## Results for crystals of the WC type: density of states near the Fermi level, lattice parameter c, formation energy and mean nearest-neighbour distance

The following table contains calculated values of the density of states near the Fermi level, lattice parameter c, formation energy and mean nearest-neighbour distance for 15 crystals of the WC type. The calculations were performed in the unnamed code with PBEsol.

| crystal | DOS within 0.2 eV of the Fermi level (states/eV per atom) | c (Å) | formation energy (eV/atom) | mean nearest-neighbour distance (Å) |
|---|---|---|---|---|
| NbC | 0.806 | 2.856 | -0.2059 | 2.26 |
| NbN | 0.118 | 2.857 | -1.3310 | 2.22 |
| AlP | 0.316 | 3.042 | -0.1719 | 2.54 |
| GaP | 0.401 | 3.115 | 0.0677 | 2.58 |
| TaAs | 0.140 | 3.456 | -0.6093 | 2.60 |
| TiCo | 1.367 | 3.770 | -0.0349 | 2.49 |
| MnCo | 1.289 | 3.900 | -0.0314 | 2.40 |
| CuIr | 1.196 | 4.270 | 0.1527 | 2.63 |
| PtRu | 1.362 | 4.366 | 0.1202 | 2.70 |
| RhW | 0.834 | 4.406 | -0.0832 | 2.72 |
| AuIr | 1.372 | 4.709 | 0.4376 | 2.76 |
| AgIr | 1.153 | 4.759 | 0.3852 | 2.72 |
| ErTa | 3.577 | 5.169 | 0.4167 | 3.07 |
| ErSc | 4.920 | 5.384 | 0.0507 | 3.32 |
| SrLa | 1.708 | 6.434 | 0.1684 | 3.85 |

The highest density of states near the Fermi level in the table belongs to ErSc (4.920 states/eV per atom). The lowest belongs to NbN (0.118 states/eV per atom). The data indicate that density of states near the Fermi level and lattice parameter c tend to increase together. A higher density of states near the Fermi level is mostly accompanied by a larger lattice parameter c.

One exception is TiCo, compared with RhW. Although the density of states near the Fermi level of TiCo is higher (1.367 states/eV per atom against 0.834 states/eV per atom), its lattice parameter c (3.770 Å) is smaller than that of RhW (4.406 Å). Substituting one element by its heavier group neighbours does not change the density of states near the Fermi level monotonically (CuIr 1.196 states/eV per atom, AgIr 1.153 states/eV per atom, AuIr 1.372 states/eV per atom).